# Calculated outward shift of the neighbours, maximum shift of a host atom and maximum atomic spin moment for point defects in crystals that contain silicon

This table covers 7 point defects in crystals that contain silicon. Their outward shift of the neighbours, maximum shift of a host atom and maximum atomic spin moment come from r2SCAN calculations run in VASP 6.6.1.

```
crystal    crystal structure                                      defect  mean outward shift of neighbours (Å)  max. shift of a host atom (Å)  max. spin moment of an atom (μB)
Si3N4                 P6_3/m   N vacancy (site 1 of 2), cell of 27 atoms                                -0.078                           0.08                              0.11
Si4GeSnN8                 Pm   N vacancy (site 7 of 8), cell of 27 atoms                                 0.016                           0.18                              0.19
MnSi                   P2_13         Si-on-Mn antisite, cell of 32 atoms                                 0.023                           0.16                              2.23
CoNi3Si8              I4/mmm         Co-on-Si antisite, cell of 24 atoms                                 0.090                           0.11                              1.76
SiGeO4                  Cmmm                Si vacancy, cell of 23 atoms                                 0.129                           0.19                              0.48
HfSiO4              I4_1/amd                Hf vacancy, cell of 35 atoms                                 0.135                           0.17                              0.45
Si3SnO8                 Cmmm  Si vacancy (site 1 of 2), cell of 23 atoms                                 0.155                           0.26                              0.54
```

Where the outward shift of the neighbours is larger, the maximum shift of a host atom is usually larger too. Compare the Co-on-Si antisite in CoNi3Si8 with the N vacancy in Si4GeSnN8: the outward shift of the neighbours is 0.090 Å against 0.016 Å, while the maximum shift of a host atom is 0.11 Å against 0.18 Å, so the Co-on-Si antisite in CoNi3Si8 has the smaller maximum shift of a host atom despite the larger outward shift of the neighbours. The largest outward shift of the neighbours in the table belongs to the Si vacancy in Si3SnO8, at 0.155 Å, and the smallest to the N vacancy in Si3N4, at -0.078 Å. A mean outward shift of the neighbours of 0.140 Å holds for the 3 crystals that contain oxygen. The remaining ones average 0.013 Å.